## Calculated maximum zone-centre phonon frequency without LO shift, density and minimum optical phonon frequency for crystals of space group Fm-3m

This section looks at 10 crystals of space group Fm-3m. For each of them, the maximum zone-centre phonon frequency without LO shift, density and minimum optical phonon frequency were calculated with SevenNet-0, using SevenNet 0.13.0.

```
crystal    max. phonon at Γ, no LO shift (cm⁻¹)  density (g/cm³)  min. optical phonon at Γ (cm⁻¹)
Li3Y                                        256             1.92                            158.3
K2TaNbS6                                    419             3.97                           −164.5
K2NbVO6                                     804             4.27                           −310.0
Ba2NaRuO6                                   688             5.62                            −34.4
Ba2CoMoO6                                   734             6.30                             98.2
Sr2SnPbO6                                   744             6.67                           −188.0
AlFe3                                       335             6.82                            146.9
V3Fe                                        183             6.99                             74.7
Ba2TlReO6                                   722             7.19                           −154.2
TaInSn2O6                                   838             7.44                           −199.7
```

For this set of crystals, the density does not follow the maximum zone-centre phonon frequency without LO shift in any obvious way. Of the crystals in the table, TaInSn2O6 has the highest density, at 7.44 g/cm³, and Li3Y has the lowest density, at 1.92 g/cm³.

A negative entry in the phonon table should be read as an imaginary frequency. Its presence tells us that this form of the structure is not stable.